I calculated the shear modulus, transverse speed of sound, elastic constant C12 and maximum zone-centre phonon frequency without LO shift of 12 crystals that contain titanium with PET-OMat-S in UPET 0.3.1, and the table below lists the results.

| crystal | structure | shear modulus (GPa) | transverse speed of sound (km/s) | C12 (GPa) | max. phonon at Γ, no LO shift (cm⁻¹) |
|---|---|---|---|---|---|
| TiMoN2 | P312 | 182 | 5.03 | 164.9 | 571.54 |
| HfTi3AlN3 | P-6m2 | 128 | 4.37 | 99.9 | 577.95 |
| Ti4AlPbC2 | P-6m2 | 91 | 3.82 | 71.3 | 624.85 |
| TiCo4W | F-43m | 120 | 3.35 | 147.7 | 381.64 |
| TiAlCoRh | P4mm | 68 | 3.05 | 134.7 | 368.38 |
| TiCo | CsCl type | 62 | 3.05 | 108.4 | 218.59 |
| TiNbCoRu | P4mm | 73 | 2.92 | 114.3 | 295.52 |
| Ti2CrPt | Heusler | 75 | 2.78 | 126.6 | 267.69 |
| HfTiCoSi2 | I-4m2 | 50 | 2.58 | 141.8 | 507.35 |
| TiCu4Mo | F-43m | 55 | 2.58 | 109.6 | 355.83 |
| TiIn2CoN4 | P-6m2 | 32 | 2.29 | 124.6 | 548.11 |
| Ti3Ta5C4 | P3m1 | 24 | 1.47 | 239.4 | 652.68 |

TiMoN2 has the highest transverse speed of sound in the table (5.03 km/s), and Ti3Ta5C4 has the lowest transverse speed of sound (1.47 km/s). As a rough rule, a higher shear modulus comes with a higher transverse speed of sound in these crystals. I note Ti2CrPt as an exception. Against TiCo, it has the higher shear modulus (75 GPa against 62 GPa), while its transverse speed of sound is lower (2.78 km/s against 3.05 km/s). Averaged over the 3 crystals that contain nitrogen, the transverse speed of sound is 3.90 km/s. For the rest it is 2.84 km/s.